We ran rev-vdW-DF2 calculations in VASP on 8 crystals of space group P-6m2 that contain selenium, and what you see in the table are the resulting density of states near the Fermi level and mean nearest-neighbour distance. Unlike the other values, the mean atomic mass doesn't come from a calculation. The formula fixes it. Whether all of these crystals can be made is a separate question that calculations of this kind do not answer, since some exist only on paper.

| crystal | DOS within 0.2 eV of the Fermi level (states/eV per atom) | mean atomic mass (u) | mean nearest-neighbour distance (Å) |
|---|---|---|---|
| TaNbTe2Se2 | 1.07 | 114 | 2.709 |
| NbWSe4 | 0.47 | 99 | 2.576 |
| PtMoSe4 | 0.56 | 101 | 2.558 |
| VWSe4 | 0.27 | 92 | 2.518 |
| TaMoSe2S2 | 0.50 | 83 | 2.511 |
| TiReSe2S2 | 0.58 | 76 | 2.479 |
| BePbSeS | 0.20 | 82 | 2.349 |
| Mn2SeSO | 0.44 | 47 | 2.237 |

There's a tendency here. Where the mean atomic mass is higher, the mean nearest-neighbour distance is usually larger as well. Not every crystal fits, though. PtMoSe4 has a mean atomic mass of 101 u against 99 u for NbWSe4, but its mean nearest-neighbour distance, at 2.558 Å, is smaller than the 2.576 Å of NbWSe4. The mean nearest-neighbour distance spans from 2.237 Å for Mn2SeSO up to 2.709 Å for TaNbTe2Se2.